## Volume per atom and density of crystals that contain niobium

The table below lists the volume per atom and density of 10 crystals that contain niobium, calculated with PBE in VASP 6.6.1. Unlike the other columns, the mean atomic mass is simply worked out from the formula.

| crystal | volume per atom (Å³) | mean atomic mass (u) | density (g/cm³) |
|---|---|---|---|
| Cs2TaNbS6 (Fm-3m) | 24.03 | 73.20 | 5.058 |
| CsNbF6 (R-3) | 20.08 | 42.48 | 3.513 |
| NbAs (WC type) | 17.72 | 83.91 | 7.865 |
| Ti7Nb2 (P-6m2) | 17.37 | 57.88 | 5.532 |
| K2TaNbO6 (P-31c) | 15.83 | 44.80 | 4.699 |
| HfNbB2 (R-3m) | 13.16 | 73.25 | 9.244 |
| Nb2WO8 (Cmmm) | 12.11 | 45.24 | 6.205 |
| ZrNbN2 (I4_1/amd) | 11.44 | 53.04 | 7.701 |
| Hf2NbN3 (P-3m1) | 11.38 | 81.98 | 11.964 |
| LiNbN2 (R-3m) | 10.48 | 31.96 | 5.064 |

In most cases, the crystal with the higher mean atomic mass also has the higher density. An example that does not fit is Cs2TaNbS6, whose mean atomic mass (73.20 u) is higher than that of Nb2WO8 (45.24 u), although its density (5.058 g/cm³) is lower than that of Nb2WO8 (6.205 g/cm³). Cs2TaNbS6 ends up less dense than Nb2WO8 despite its heavier atoms. Each atom of Cs2TaNbS6 occupies 24.03 Å³, against 12.11 Å³ for Nb2WO8, and because density is mean atomic mass over volume per atom, that difference in volume decides the comparison. Compare Cs2TaNbS6 (mean atomic mass 73.20 u, density 5.058 g/cm³) with HfNbB2 (mean atomic mass 73.25 u, density 9.244 g/cm³): close in the first, clearly apart in the second.